None of the values in this table are measured. The band gap and volume per atom of these 10 crystals of space group R-3c come from r2SCAN calculations carried out in VASP 6.6.1.

```
crystal,band gap (eV),volume per atom (Å³)
CdCS3,0.92,20.2
LaCuO3,0.00,11.5
TiBO3,0.00,9.4
SrSnO3,2.52,13.3
CdSiO3,3.27,9.2
LuInO3,1.91,13.9
TlPbBr3,2.74,38.0
ScNiO3,0.00,9.7
Y2Se3,2.41,28.9
LiNbSe3,0.00,22.6
```

For this set of crystals, volume per atom and band gap appear to be unrelated.